Calculated effective electron mass, band gap and formation energy of crystals that contain molybdenum

The following 15 crystals that contain molybdenum were calculated with PBE+D3(BJ), using VASP 6.6.1. For each crystal the table shows the effective electron mass, band gap and formation energy.

| crystal | structure | electron mass (mₑ) | band gap (eV) | formation energy (eV/atom) |
|---|---|---|---|---|
| ZrMo2O8 | P-3m1 | 0.844 | 3.142 | -2.403 |
| Ta2Mo2O11 | R-3m | 0.710 | 2.637 | -2.400 |
| W2Mo2TeSe6S | P3m1 | 0.707 | 0.331 | -0.588 |
| TaNbMo2O11 | R3m | 0.688 | 2.406 | -2.355 |
| Nb2Mo2O11 | R-3m | 0.673 | 2.211 | -2.309 |
| V2Mo2O11 | R-3m | 0.653 | 0.723 | -2.022 |
| WMo3S8 | Cm | 0.648 | 0.814 | -0.994 |
| W3MoS8 | Cm | 0.609 | 0.873 | -0.964 |
| W3MoTe2SeS5 | Pm | 0.599 | 0.586 | -0.676 |
| WMoTeS3 | Pmn2_1 | 0.592 | 0.644 | -0.753 |
| Mo4Se7S | P3m1 | 0.578 | 0.584 | -0.715 |
| MoSeS | P6_3mc | 0.547 | 0.681 | -0.839 |
| W3MoTe2Se6 | P3m1 | 0.529 | 0.597 | -0.442 |
| WMoSe4 | P-3m1 | 0.527 | 0.759 | -0.616 |
| Mo2Te3Se | P3m1 | 0.469 | 0.444 | -0.354 |

ZrMo2O8 has the largest effective electron mass in the table (0.844 mₑ), and Mo2Te3Se the smallest (0.469 mₑ). The formation energy and the effective electron mass tend to move in opposite directions here: a higher formation energy usually comes with a smaller effective electron mass.

W2Mo2TeSe6S and W3MoS8 go against this trend. W2Mo2TeSe6S has the higher formation energy of the two (-0.588 eV/atom against -0.964 eV/atom), yet its effective electron mass (0.707 mₑ) is larger than that of W3MoS8 (0.609 mₑ). W3MoTe2SeS5 is a further exception. Its formation energy is higher than that of MoSeS (-0.676 eV/atom against -0.839 eV/atom), yet its effective electron mass is larger than that of MoSeS (0.599 mₑ against 0.547 mₑ). The series V2Mo2O11 0.653 mₑ, Nb2Mo2O11 0.673 mₑ, Ta2Mo2O11 0.710 mₑ replaces one element by the next one down its group each time. The effective electron mass goes up at each step. The 5 crystals that contain oxygen have a mean effective electron mass of 0.714 mₑ, compared with 0.581 mₑ for the others. The band gaps here come from PBE+D3(BJ), which usually gives smaller values than measurement.